For 11 films with (11-20) faces, the electron affinity and minimum direct gap given below were calculated at the revPBE level using SIESTA. The crystal structures had been relaxed beforehand with PBE.

```
crystal            crystal structure             film  electron affinity (eV)  minimum direct gap (eV)
LaLuO3(11-20)                   P3m1            7.5 Å                    0.51                    3.480
CsRbI2(11-20)                   R-3m            5.4 Å                    0.67                    4.329
LiAlO2(11-20)                   R-3m            8.5 Å                    2.07                    3.669
BaCd2BiSb(11-20)                P3m1            9.9 Å                    2.78                    0.610
SiGe3(11-20)                    P3m1  8.0 Å, H-capped                    3.06                    1.783
AlGaIn2Sb4(11-20)                R3m            4.6 Å                    3.44                    1.474
Ga3Sb2As(11-20)                 P3m1            8.6 Å                    3.66                    0.997
Al3GaPN3(11-20)                 P3m1            5.0 Å                    3.73                    1.463
Li2TaNbO6(11-20)                 R-3            7.8 Å                    3.96                    2.683
Al4InSb5(11-20)                  R3m            6.7 Å                    4.48                    0.293
B2PN(11-20)                      R3m            7.3 Å                    4.69                    0.882
```

The minimum direct gap ranges from 0.293 eV for Al4InSb5(11-20) to 4.329 eV for CsRbI2(11-20). A larger electron affinity is, for the most part, accompanied by a smaller minimum direct gap. The tendency does not hold for Li2TaNbO6(11-20) compared with BaCd2BiSb(11-20). Although the electron affinity of Li2TaNbO6(11-20) is larger, 3.96 eV as opposed to 2.78 eV, its minimum direct gap of 2.683 eV is larger than the 0.610 eV of BaCd2BiSb(11-20). For the 3 crystals that contain oxygen, the minimum direct gap averages 3.277 eV. The remaining crystals average 1.479 eV.